Crystals that contain zinc and their calculated minimum direct gaps

For 9 crystals that contain zinc, we calculated the minimum direct gaps with HSE06, using the unnamed code, and collect the results in the following table. The geometries entering these calculations come from a prior relaxation with r2SCAN. Unlike the other columns, the mean atomic mass does not come from the calculations but simply from the formula.

| crystal | minimum direct gap (eV) | mean atomic mass (u) |
|---|---|---|
| HfZnF6 (R-3) | 9.168 | 44.73 |
| ZnTlF3 (cubic perovskite) | 5.226 | 65.35 |
| ZnO2 (Pa-3) | 4.601 | 32.46 |
| Zn2CdS3 (Imm2) | 2.772 | 56.56 |
| Zn5Se4S (R3m) | 2.470 | 67.48 |
| CdZnS2 (P3m1) | 2.363 | 60.48 |
| ZnCdTe2 (Pmc2_1) | 1.818 | 108.25 |
| ZnGeAs2 (I-42d) | 1.053 | 71.96 |
| ZnSn2Pb3Te6 (C2/m) | 0.780 | 140.83 |

At the two ends of the range in minimum direct gap are HfZnF6, with 9.168 eV, and ZnSn2Pb3Te6, with 0.780 eV. In most cases, a larger minimum direct gap goes together with a lower mean atomic mass. The trend does not hold for ZnTlF3 and Zn2CdS3. Although ZnTlF3 has the larger minimum direct gap of the two (5.226 eV against 2.772 eV), its mean atomic mass is higher than that of Zn2CdS3 (65.35 u against 56.56 u).